Data on films that contain indium: surface energy and band gap

Listed here are 15 films that contain indium together with their surface energy and band gap, which were computed with PBEsol using Quantum ESPRESSO 7.5.

| crystal | crystal structure | film | surface energy (J/m²) | band gap (eV) |
|---|---|---|---|---|
| InAuSb2(11-20) | P3m1 | 8.6 Å | 0.19 | 0.00 |
| Zr2InC(11-20) | P6_3/mmc | 6.7 Å | 2.14 | 0.00 |
| Y2ScInN4(010) | C2/m | 8.4 Å | 2.30 | 0.45 |
| Sc3In2N5(010) | Immm | 6.9 Å | 1.07 | 0.85 |
| In2Au(110) | antifluorite | 4.6 Å | 0.70 | 0.00 |
| AlInCO(11-20) | P3m1 | 5.1 Å | 1.28 | 0.00 |
| La2InNi2(100) | P4/mbm | 7.5 Å | 1.20 | 0.00 |
| AlIn3P4(11-20) | P3m1 | 6.1 Å | 0.70 | 1.18 |
| Sc3InN4(11-20) | R-3m | 4.8 Å | 2.78 | 0.00 |
| Al2Ga2InSb5(11-20) | R3m | 6.6 Å | 0.56 | 0.00 |
| In8CuAu(010) | C222 | 6.0 Å | 0.51 | 0.00 |
| InTe(101) | I4/mcm | 5.4 Å | 0.22 | 0.51 |
| SrIn2Pt(001) | Cmcm | 7.9 Å | 1.02 | 0.00 |
| BaIn4(100) | I4/mmm | 4.9 Å | 0.62 | 0.00 |
| AlGaInP3(010) | Imm2 | 5.9 Å | 0.90 | 0.33 |

Across these entries, the surface energy does not follow the band gap in any recognizable way. Among the entries, Sc3InN4(11-20) has the highest surface energy at 2.78 J/m², while InAuSb2(11-20) has the lowest, at 0.19 J/m².